## Results for films that contain cadmium: surface energy and band gap

For 12 films that contain cadmium, the surface energy and band gap were calculated with Quantum ESPRESSO at the PBE level. The results are given in the table.

| crystal | crystal structure | film | surface energy (J/m²) | band gap (eV) |
|---|---|---|---|---|
| CdSnSb2(11-20) | R3m | 7.1 Å | 0.34 | 0.000 |
| CdZnS2(11-20) | R3m | 6.0 Å | 0.36 | 1.998 |
| Cd2CuAuPb2(110) | F222 | 9.5 Å | 0.44 | 0.000 |
| Zn3Cd2S5(11-20) | R3m | 4.0 Å | 0.25 | 2.451 |
| Zn4CdTeS4(11-20) | R3m | 8.0 Å | 0.23 | 1.701 |
| CdAg2(001) | Immm | 18.0 Å | 0.85 | 0.000 |
| CsCdBr3(10-10) | P6_3/mmc | 6.8 Å | 0.07 | 3.193 |
| Mg2CdHgTe4(010) | Cm | 9.3 Å | 0.23 | 1.573 |
| CdAg2Sn(010) | P2_1/m | 7.2 Å | 0.47 | 0.000 |
| CdPbTeSe(11-20) | R3m | 8.7 Å | 0.14 | 1.657 |
| CdPb3S4(11-20) | R-3m | 8.3 Å | 0.20 | 1.640 |
| Cd2Ni3Sn2(110) | C2/m | 7.7 Å | 1.01 | 0.000 |

The extremes of the surface energy are given by Cd2Ni3Sn2(110) with 1.01 J/m² at the upper end and by CsCdBr3(10-10) with 0.07 J/m² at the lower end. Where the surface energy is higher, the band gap is mostly smaller. CdZnS2(11-20) goes against this: its surface energy is higher than that of Mg2CdHgTe4(010) (0.36 J/m² against 0.23 J/m²), yet its band gap is larger (1.998 eV against 1.573 eV).